Here we look at 9 crystals of space group Ima2 that contain sulfur. For each one the table gives lattice parameter a and lattice parameter b, calculated with PBE using GPAW.

| crystal | a (Å) | b (Å) |
|---|---|---|
| Mo2TeS3 | 6.55 | 10.18 |
| Sn2TeS3 | 7.89 | 10.77 |
| Sn2SeS3 | 7.61 | 10.64 |
| Mg2SeS | 8.26 | 8.26 |
| Ge2TeS3 | 6.95 | 10.38 |
| CdZnS2 | 8.03 | 8.06 |
| Ga2TeS | 6.34 | 7.59 |
| In2TeS | 6.88 | 8.43 |
| Hf2TeS3 | 7.70 | 10.63 |

The lattice parameter a is largest for Mg2SeS (8.26 Å) and smallest for Ga2TeS (6.34 Å). We find no clear trend connecting lattice parameter a and lattice parameter b for these crystals. For the lattice parameter a, a mean of 7.05 Å holds for the 6 crystals that contain tellurium, and a mean of 7.97 Å for the others.